Table of volume per atom, formation energy and density: crystals of space group P-3m1

I computed the volume per atom, formation energy and density for 11 crystals of space group P-3m1 with PET-OMAD-S, using UPET, and collect the results in the following table.

| crystal | volume per atom (Å³) | formation energy (eV/atom) | density (g/cm³) |
|---|---|---|---|
| Ge2Pb | 28.6 | 0.20 | 6.8 |
| MgCu2N2 | 10.2 | 0.14 | 5.9 |
| Ga5InN6 | 9.9 | −0.09 | 7.6 |
| MgSc2C2 | 13.1 | −0.16 | 3.5 |
| AlIn2N3 | 11.1 | −0.24 | 7.4 |
| PdPtTe2 | 21.4 | −0.27 | 10.8 |
| CsAu3S2 | 28.7 | −0.45 | 7.6 |
| Cd2PbSe2S | 23.3 | −0.50 | 7.4 |
| Pt3Si2 | 15.7 | −0.56 | 13.6 |
| YAlInN3 | 11.7 | −0.87 | 6.5 |
| Hf2MoN3 | 10.9 | −1.39 | 12.6 |

In this table I find no clear relation between the volume per atom and the density. Dividing the mean atomic mass (in u) by the volume per atom (in Å³) gives the density once I multiply by 1.6605 to express it in g/cm³. The volume per atom is largest for CsAu3S2, with 28.7 Å³, and smallest for Ga5InN6, with 9.9 Å³.